Calculations with PBEsol in GPAW provided the ionisation energy and band gap of 10 films with (110) faces that contain silicon, which are listed in the table below. The geometries had been optimized with PBE prior to the calculations reported here.

| crystal | crystal structure | film | ionisation energy (eV) | band gap (eV) |
|---|---|---|---|---|
| In2Si2O7(110) | C2/m | 15.7 Å | 7.29 | 2.1 |
| SiS2(110) | I-42d | 14.0 Å | 6.45 | 2.5 |
| SiO2(110) | C222_1 | 4.4 Å | 8.34 | 5.4 |
| Y2Si2O7(110) | C2/m | 16.3 Å | 6.35 | 4.2 |
| SiC(110) | zinc blende | 13.9 Å, H-capped | 5.04 | 1.6 |
| HfSiO4(110) | I4_1/amd | 11.7 Å | 7.91 | 4.4 |
| SiSn(110) | zinc blende | 8.6 Å, H-capped | 4.59 | 1.1 |
| Si(110) | diamond | 9.7 Å, H-capped | 4.68 | 1.0 |
| LiSi2N3(110) | Cmc2_1 | 9.2 Å | 5.54 | 3.6 |
| CdSiAs2(110) | I-42d | 8.5 Å | 5.14 | 0.8 |

The band gap ranges from 0.8 eV for CdSiAs2(110) to 5.4 eV for SiO2(110). Crystals with a higher ionisation energy tend to have a larger band gap as well.

The comparison of In2Si2O7(110) with Y2Si2O7(110) departs from the trend: the ionisation energy is 7.29 eV for In2Si2O7(110) and 6.35 eV for Y2Si2O7(110), but the band gap is 2.1 eV and 4.2 eV, so In2Si2O7(110) has the smaller value. Averaged over the 4 crystals that contain oxygen, the band gap is 4.0 eV. For the remaining crystals the mean is 1.8 eV.